### Band gaps for a set of crystals of two elements

Here are the band gaps I calculated for 18 crystals of two elements, using HSE06 as implemented in the unnamed code. I should add that the structures used here had already been relaxed with r2SCAN+rVV10. The mean atomic mass in the table is not a result of the calculations but follows directly from the formula.

| crystal | mean atomic mass (u) | band gap (eV) |
|---|---|---|
| BN (P6_3/mmc) | 12.41 | 5.5 |
| BN (Fmm2) | 12.41 | 4.7 |
| CO2 (R-3c) | 14.67 | 8.5 |
| CO2 (P4_2/mnm) | 14.67 | 8.4 |
| MgC2 (rutile) | 16.11 | 3.7 |
| CS2 (rutile) | 25.38 | 3.8 |
| TiS2 (R-3m) | 37.33 | 0.7 |
| NiO (rock salt) | 37.35 | 3.0 |
| ZnS (rock salt) | 48.72 | 0.7 |
| ZrS2 (R-3m) | 51.78 | 1.7 |
| Se2C (Pa-3) | 56.65 | 3.2 |
| CdO (rock salt) | 64.20 | 0.9 |
| WO2 (fluorite) | 71.95 | 0.0 |
| CdS (Cmcm) | 72.23 | 1.2 |
| HfS2 (R-3m) | 80.87 | 1.9 |
| SnSe (Pnma) | 98.84 | 1.0 |
| GeTe2 (CdI2 type) | 109.28 | 0.0 |
| Sn2Te (Cmcm) | 121.67 | 0.0 |

The band gap and the mean atomic mass broadly run against each other here, so that a larger band gap usually comes with a lower mean atomic mass. HfS2 and TiS2 go against the trend. With a band gap of 1.9 eV, HfS2 lies above TiS2 at 0.7 eV, while its mean atomic mass is higher, at 80.87 u against 37.33 u. Averaged over the 5 crystals that contain carbon, the band gap is 5.5 eV, compared with 1.6 eV for the rest. Take TiS2 0.7 eV, ZrS2 1.7 eV, HfS2 1.9 eV, where one element moves down its group and the rest stay the same. The band gap goes up at every step.